## Selected films with (110) faces and their calculated work function and density of states near the Fermi level

For 17 films with (110) faces, the work function and density of states near the Fermi level given here were obtained from calculations with optB86b-vdW, performed in VASP 6.6.1. The atomic positions and cell shapes were taken from earlier relaxations carried out with PBEsol.

```
crystal            crystal structure                     film  work function (eV)  DOS within 0.2 eV of the Fermi level (states/eV per atom)
Be5Sn5Bi4Sb6(110)                  –  11 Å, Bi at the surface               4.395                                                      0.092
InN(110)                   rock salt                   11.5 Å               4.650                                                      0.176
LiBi(110)                     P4/mmm                   16.5 Å               3.947                                                      0.297
MgAu(110)                  CsCl type                   18.4 Å               4.212                                                      0.318
Al2Pt(110)              antifluorite                   12.5 Å               4.699                                                      0.427
ZnAl2GaPd2(110)                    –   8 Å, Ga at the surface               4.592                                                      0.445
AlNi(110)                  CsCl type                   16.2 Å               4.907                                                      0.477
Li2MgTl(110)                 Heusler                    4.7 Å               3.511                                                      0.490
NiGe(110)                       Pnma                    5.8 Å               4.649                                                      0.545
TiSiGe(110)                     F222                    8.4 Å               4.186                                                      0.568
NbWC2(110)                    P4/mmm                    6.6 Å               4.252                                                      0.582
Y2AuIrPb2(110)                     –  10 Å, Ir at the surface               3.671                                                      0.590
Y2CdAuPb2(110)                     –  10 Å, Cd at the surface               4.319                                                      0.673
ReTe2(110)                      Pa-3                    9.2 Å               4.664                                                      0.713
Ta2N(110)                   I4_1/amd                    4.6 Å               4.050                                                      0.828
MnCo(110)                  CsCl type                    7.9 Å               4.934                                                      1.202
Hf(110)                          fcc                    4.7 Å               3.664                                                      1.424
```

Among the crystals in the table, MnCo(110) has the largest work function, at 4.934 eV, and Li2MgTl(110) has the smallest work function, at 3.511 eV. Within this table, the work function and the density of states near the Fermi level show no clear relation to each other. Among the crystals in the table, 3 contain aluminium. Their mean work function is 4.733 eV, compared with 4.222 eV for the remainder.